Films that contain cobalt: net spin moment per atom, work function and density of states near the Fermi level

In this experiment the net spin moment per atom, work function and density of states near the Fermi level of 9 films that contain cobalt were computed with LDA, and SIESTA 5.4.2 was used for all runs. The table collects the results. Lattice and atomic positions were taken from an earlier relaxation carried out with PBE.

```
crystal        crystal structure    film  net moment per atom (μB)  work function (eV)  DOS within 0.2 eV of the Fermi level (states/eV per atom)
Al6CoIr5(010)               Cmmm  12.7 Å                     0.000                5.14                                                        0.3
Co3Mo(0001)             P6_3/mmc   8.2 Å                     0.343                5.13                                                        1.2
MnCoAs2(100)              Pmn2_1   3.4 Å                     0.539                5.04                                                        0.9
Co3Ir2(001)                 Immm  19.4 Å                     0.972                4.90                                                        1.5
Fe2CoPd(110)              P4/mmm   3.9 Å                     2.010                4.81                                                        0.9
CoAg(10-10)                 R-3m   6.3 Å                     0.872                4.80                                                        1.3
CoPd(11-20)                 R-3m   5.4 Å                     1.125                4.77                                                        1.4
Co2B(101)                 I4/mcm   8.1 Å                     0.634                4.76                                                        1.3
Fe2CoNi(010)                  Cm   6.3 Å                     1.976                4.26                                                        1.1
```

In most pairs of crystals, the one with the larger work function has the smaller net spin moment per atom. Compare Fe2CoPd(110) with Co2B(101): although Fe2CoPd(110) has the larger work function, 4.81 eV as opposed to 4.76 eV, its net spin moment per atom (2.010 μB) is larger than that of Co2B(101) (0.634 μB).